Change in volume per atom and distance to the site's neighbours of point defects in crystals that contain indium

What follows is a table of 6 point defects in crystals that contain indium with their change in volume per atom and distance to the site's neighbours. None of the values is measured. All were calculated at the PBE level using VASP.

| crystal | crystal structure | defect | change in volume (%) | mean distance to neighbours (Å) |
|---|---|---|---|---|
| Al2InP3 | P3m1 | Si-doped, cell of 24 atoms | -0.9 | 2.350 |
| Al5InN6 | P31m | Sn-doped, cell of 36 atoms | 3.1 | 2.148 |
| Al5InAs6 | P-3m1 | Si-doped, cell of 36 atoms | -0.1 | 2.642 |
| In2TeC | R3m | N-doped, cell of 28 atoms | 0.5 | 2.335 |
| Ga2InSb3 | P3m1 | S-doped, cell of 24 atoms | -1.3 | 2.643 |
| InAlN2 | Pna2_1 | 12.5% O | 1.6 | 1.877 |

The change in volume per atom and the distance to the site's neighbours tend to run against each other. Where the change in volume per atom is larger, the distance to the site's neighbours is mostly smaller. One exception is Sn-doped Al5InN6 compared with InAlN2 with 12.5% O. Although the change in volume per atom of Sn-doped Al5InN6 is larger, at 3.1 % against 1.6 %, its distance to the site's neighbours of 2.148 Å is larger than the 1.877 Å of InAlN2 with 12.5% O. The largest distance to the site's neighbours in the table belongs to S-doped Ga2InSb3, at 2.643 Å, and the smallest to InAlN2 with 12.5% O, at 1.877 Å.